Formation energy, effective electron mass, mean nearest-neighbour distance and density of crystals of space group Amm2

The table lists the formation energy, effective electron mass, mean nearest-neighbour distance and density of 7 crystals of space group Amm2, calculated with PBE+D3(BJ) in GPAW.

| crystal | formation energy (eV/atom) | electron mass (mₑ) | mean nearest-neighbour distance (Å) | density (g/cm³) |
|---|---|---|---|---|
| ZrGePb2O6 | -1.97 | 0.43 | 2.01 | 8.146 |
| MgZn2CdO4 | -1.59 | 0.19 | 2.00 | 5.054 |
| MgSn3O4 | -1.57 | 0.31 | 2.11 | 5.369 |
| Bi4BrCl3O4 | -1.36 | 0.39 | 2.58 | 7.812 |
| MoGeP2F4 | -1.19 | 1.71 | 1.92 | 3.227 |
| MoGeAs2F4 | -1.11 | 1.40 | 1.95 | 4.028 |
| Ir2Br5Cl | -0.43 | 1.30 | 2.46 | 6.221 |

At 8.146 g/cm³, the density of ZrGePb2O6 is the highest in the table. The lowest is that of MoGeP2F4, at 3.227 g/cm³. Across the table, the mean nearest-neighbour distance tends to be larger in crystals whose density is higher. ZrGePb2O6 departs from this pattern relative to Ir2Br5Cl. Its density is higher, 8.146 g/cm³ against 6.221 g/cm³, while its mean nearest-neighbour distance is smaller, 2.01 Å against 2.46 Å. Averaged over the 4 crystals that contain oxygen, the density is 6.595 g/cm³. For the rest it is 4.492 g/cm³.

Calculations of this kind do not show whether all of these crystals can be made. Some exist only on paper.